This table summarizes formation energy, shear modulus and elastic constant C11 of 11 crystals of space group R3m, as computed at the SevenNet-l3i5 level with SevenNet.

```
crystal      formation energy (eV/atom)  shear modulus (GPa)  C11 (GPa)
ZnSiN2                           −0.523                 83.9        327
NbWSiC                           −0.275                 65.0        243
Mg2Zn3O5                         −1.902                 41.9        201
TiCrNi2Sb2                       −0.322                 46.7        185
Ga2In3AsP4                       −0.277                 35.4        110
GaBSbAs                           0.099                 28.9        107
AlGa2In2As5                      −0.311                 26.8         93
Zn5Hg2TeS6                       −0.525                 18.1         83
Mo4SeS7                          −0.636                  9.4         82
MgCd3Se3S                        −0.781                 15.8         72
Li4Mg2GaAu                       −0.343                 11.0         63
```

The data show a tendency for elastic constant C11 to be higher where shear modulus is higher. This does not hold for TiCrNi2Sb2 and Mg2Zn3O5: TiCrNi2Sb2 has the higher shear modulus (46.7 GPa against 41.9 GPa), but its elastic constant C11 is lower (185 GPa against 201 GPa). A mean shear modulus of 14.4 GPa is found for the 3 crystals that contain sulfur. The remaining crystals average 42.5 GPa.